### Surface energy, electron affinity, minimum direct gap and ionisation energy across films that contain hydrogen

The table lists 15 films that contain hydrogen with their surface energy, electron affinity, minimum direct gap and ionisation energy. I calculated all values with r2SCAN in GPAW 26.7.0.

| crystal | crystal structure | film | surface energy (J/m²) | electron affinity (eV) | minimum direct gap (eV) | ionisation energy (eV) |
|---|---|---|---|---|---|---|
| SrCaOsH6(110) | F-43m | 5.2 Å | 0.74 | 1.47 | 2.5 | 3.935 |
| SrAlSnH(11-20) | P3m1 | 6.7 Å | 0.82 | 3.81 | 0.7 | 4.053 |
| SrGaSiH(11-20) | P3m1 | 8.3 Å | 0.90 | 3.31 | 0.9 | 4.084 |
| CaGaGeH(11-20) | P3m1 | 4.2 Å | 0.85 | 3.44 | 1.3 | 4.134 |
| NaH(001) | rock salt | 14.3 Å | 0.25 | 0.62 | 4.4 | 4.408 |
| CaH2(010) | Pnma | 5.4 Å | 0.74 | 0.86 | 3.9 | 4.739 |
| BaH2(100) | Pnma | 6.6 Å | 0.43 | 1.87 | 3.2 | 4.945 |
| YH2Cl(11-20) | P6/mmm | 11.4 Å | 0.56 | 3.31 | 1.7 | 5.010 |
| NaLiSiH6(110) | F-43m | 5.0 Å | 0.41 | 2.45 | 2.8 | 5.196 |
| MgH2(001) | rutile | 4.5 Å | 0.89 | 1.54 | 3.9 | 5.247 |
| SrHBr(100) | P4/nmm | 6.3 Å | 0.56 | 1.24 | 4.3 | 5.515 |
| Li2HCl(11-20) | R-3m | 8.3 Å | 0.35 | 1.42 | 4.1 | 5.550 |
| H4BrN(110) | P-43m | 11.2 Å | 0.21 | 1.46 | 4.4 | 5.851 |
| Na2PtH6(111) | Fm-3m | 12.5 Å | 0.21 | 1.84 | 4.3 | 6.030 |
| Ca3H2I4(100) | I4/mmm | 8.9 Å | 0.14 | 2.85 | 3.8 | 6.611 |

Crystals with a higher ionisation energy mostly have a lower surface energy, though not in every case. Compare MgH2(001) with NaH(001): MgH2(001) has the higher ionisation energy (5.247 eV versus 4.408 eV), but a surface energy (0.89 J/m²) that is higher than that of NaH(001) (0.25 J/m²). A second exception: CaGaGeH(11-20) has the higher ionisation energy (4.134 eV against 3.935 eV for SrCaOsH6(110)), yet its surface energy is higher (0.85 J/m² against 0.74 J/m²).